Below are the defect formation energy, density of states near the Fermi level, outward shift of the neighbours and maximum shift of a host atom of 9 point defects in crystals that contain oxygen. These were computed, not measured. We used PBEsol as run in the unnamed plane-wave code.

| crystal | crystal structure | defect | defect formation energy (eV) | DOS within 0.4 eV of the Fermi level (states/eV per atom) | mean outward shift of neighbours (Å) | max. shift of a host atom (Å) |
|---|---|---|---|---|---|---|
| Sc6In2O | Fm-3m | Sc vacancy, cell of 35 atoms | 1.45 | 1.0 | 0.06 | 0.1 |
| Nb2VWO8 | Cmm2 | O vacancy (site 1 of 4), cell of 23 atoms | 5.81 | 0.5 | -0.05 | 0.1 |
| VPbO3 | P4mm | O vacancy (1-fold site), cell of 29 atoms | 4.52 | 0.4 | 0.30 | 0.3 |
| LiTiO2 | R-3m | Li vacancy, cell of 27 atoms | 1.56 | 0.4 | 0.08 | 0.1 |
| TiVO4 | P-42_1m | V-on-Ti antisite, cell of 24 atoms | 1.94 | 0.4 | -0.03 | 0.1 |
| IrWO5 | Amm2 | O vacancy (next to 2 W), cell of 27 atoms | 4.96 | 0.4 | 0.12 | 0.2 |
| Ti3VO8 | C2/m | V-on-Ti antisite (site 1 of 2), cell of 36 atoms | 2.05 | 0.3 | -0.03 | 0.0 |
| BaTa3O6 | R3m | Ta vacancy, cell of 29 atoms | 0.10 | 0.3 | 0.30 | 0.6 |
| Ag2P2O7 | C2/m | O vacancy (site 2 of 3), cell of 32 atoms | 3.03 | 0.3 | 0.08 | 0.3 |

Defect formation energy and outward shift of the neighbours showed no clear relation in this table. The defect formation energy ranged from 0.10 eV for the Ta vacancy in BaTa3O6 to 5.81 eV for the O vacancy in Nb2VWO8.

We treated neutral defects only. The energies refer to exchange of atoms with the pure elements.